Crystals that contain gallium compared by bulk modulus, Poisson's ratio, shear modulus and longitudinal speed of sound

The table lists the bulk modulus, Poisson's ratio, shear modulus and longitudinal speed of sound of 12 crystals that contain gallium, calculated with r2SCAN in the unnamed code.

```
crystal               bulk modulus (GPa)  Poisson's ratio  shear modulus (GPa)  longitudinal speed of sound (km/s)
GaAgTe2 (I-42d)                       46           0.3289                17.87                               3.460
Ga2SbAs (Pmc2_1)                      61           0.2342                39.70                               4.587
AlGaBSb3 (Imm2)                       65           0.2377                41.30                               4.814
Sr6AlGaN6 (P-6)                       65           0.2487                39.48                               5.197
GaIn3As2P2 (Pm)                       65           0.2763                34.42                               4.682
GaInS3 (R3c)                          81           0.3739                22.26                               4.894
AlGaAsP (I2_12_12_1)                  81           0.2444                50.17                               6.168
GaInAsN (I2_12_12_1)                  96           0.2938                46.08                               5.099
HfZn2Ga (P4/mmm)                     117           0.2336                76.01                               4.715
Sc4Ga2Ge3O15 (Cc)                    158           0.3144                66.83                               7.464
MnGaNiRh (Pmmm)                      177           0.3447                61.38                               5.329
Cr4AlGa (P4/nmm)                     205           0.2652               113.95                               7.211
```

In most pairs of crystals, the one with the higher shear modulus also has the higher bulk modulus. Ga2SbAs and GaInS3 go against this tendency: Ga2SbAs has the higher shear modulus (39.70 GPa against 22.26 GPa), yet its bulk modulus is lower (61 GPa against 81 GPa). The bulk modulus ranges from 46 GPa for GaAgTe2 to 205 GPa for Cr4AlGa.